# Volume per atom and density across a set of crystals that contain mercury

Calculations with PBEsol in Quantum ESPRESSO provide the volume per atom and density of the 7 crystals that contain mercury gathered in the table below. The column of mean atomic masses is derived from the formulae and does not depend on the calculations.

| crystal | structure | mean atomic mass (u) | volume per atom (Å³) | density (g/cm³) |
|---|---|---|---|---|
| Mg3Hg2S5 | I-4m2 | 63.4 | 23.659 | 4.453 |
| Cd5Hg2TeS6 | R3m | 91.7 | 26.239 | 5.801 |
| CaLiAlHg | F-43m | 68.6 | 19.531 | 5.837 |
| CuAgHgSnTe4 | I-4 | 125.1 | 31.251 | 6.649 |
| HgCdTe2 | Pmc2_1 | 142.1 | 34.600 | 6.817 |
| Hg2AsBr | R3m | 139.0 | 31.311 | 7.372 |
| HgAs2 | I4_122 | 116.8 | 25.263 | 7.678 |

Of the crystals listed, HgCdTe2 has the largest volume per atom, 34.600 Å³, and CaLiAlHg the smallest, at 19.531 Å³. The mean atomic mass broadly follows the volume per atom, so that crystals whose volume per atom is larger tend to have a mean atomic mass that is higher too.

The tendency does not hold everywhere. Compared with CaLiAlHg, Mg3Hg2S5 has the larger volume per atom (23.659 Å³ against 19.531 Å³) but a mean atomic mass that is lower, 63.4 u against 68.6 u. Grouping the crystals shows a mean volume per atom of 30.697 Å³ for the 3 that contain tellurium, set against 24.941 Å³ for all the others.